I calculated the band gap, formation energy and mean nearest-neighbour distance of 16 crystals that contain gallium with MS-PBEl in VASP 6.6.1 and list the results in the table below.

| crystal | structure | band gap (eV) | formation energy (eV/atom) | mean nearest-neighbour distance (Å) |
|---|---|---|---|---|
| AlGa2Cu3O6 | C2/m | 1.3 | -1.51 | 1.8991 |
| AlGa2Ag3O6 | C2/m | 1.0 | -1.43 | 1.9920 |
| Li3AlGa2O6 | P-31m | 4.8 | -2.12 | 2.0077 |
| BaGa2SnO6 | P4/mmm | 0.0 | -1.49 | 2.0795 |
| V3Ga2WC2 | P3m1 | 0.0 | -0.41 | 2.1988 |
| Ti2GaC | R-3m | 0.0 | -0.78 | 2.2913 |
| Nb2GaC | R-3m | 0.0 | -0.50 | 2.3444 |
| GaB2Sb3 | Imm2 | 0.2 | 0.28 | 2.3490 |
| Hf2GaC | R-3m | 0.0 | -0.79 | 2.4239 |
| Ga4SbP3 | P-43m | 0.7 | -0.28 | 2.4322 |
| Ga2CuAgSe4 | I-4 | 0.3 | -0.40 | 2.4643 |
| Ga2CuAgTe2Se2 | C2 | 0.3 | -0.32 | 2.5201 |
| Ga4CuIr | I422 | 0.0 | -0.26 | 2.5743 |
| V2Ga | I4/mmm | 0.0 | -0.26 | 2.5821 |
| GaHgTe2 | I4/mcm | 0.0 | -0.09 | 2.8469 |
| GaInTe2 | I4/mcm | 0.0 | -0.26 | 2.8509 |

In terms of formation energy, GaB2Sb3 (0.28 eV/atom) and Li3AlGa2O6 (-2.12 eV/atom) mark the two ends of the set. In general, the mean nearest-neighbour distance is larger where the formation energy is higher, although the trend is not strict. Compare GaB2Sb3 and Ga2CuAgTe2Se2. The formation energy of GaB2Sb3 is higher (0.28 eV/atom against -0.32 eV/atom), but its mean nearest-neighbour distance is smaller (2.3490 Å against 2.5201 Å), contrary to the tendency. I find a mean formation energy of -1.64 eV/atom for the 4 crystals that contain oxygen, and of -0.34 eV/atom for all others.